This page gives calculated energy above the bulk, mean nearest-neighbour distance and minimum direct gap for 10 sheets that contain boron. The calculations were done in VASP at the rev-vdW-DF2 level.

| crystal | form | energy above the bulk (J/m²) | mean nearest-neighbour distance (Å) | minimum direct gap (eV) |
|---|---|---|---|---|
| B2O3 | single layer | 0.3 | 1.374 | 5.933 |
| AlB5N6 | single layer | 0.5 | 1.488 | 3.231 |
| B2SeC | 2 layers | 0.4 | 1.745 | 2.642 |
| InB2N3 | 2 layers | 0.4 | 1.568 | 2.463 |
| AlBCO | single layer | 0.4 | 1.711 | 1.974 |
| B2AsN | single layer | 0.1 | 1.600 | 1.158 |
| BP | single layer | 0.4 | 1.853 | 0.929 |
| B3P2N | single layer | 0.4 | 1.596 | 0.919 |
| BAs | single layer | 0.3 | 1.956 | 0.778 |
| BSb | single layer | 0.3 | 2.156 | 0.359 |

On the whole, the mean nearest-neighbour distance and the minimum direct gap move in opposite directions: a larger mean nearest-neighbour distance tends to come with a smaller minimum direct gap. B2SeC and B3P2N do not follow this. The mean nearest-neighbour distance of B2SeC is larger (1.745 Å versus 1.596 Å), but its minimum direct gap of 2.642 eV is larger than the 0.919 eV of B3P2N.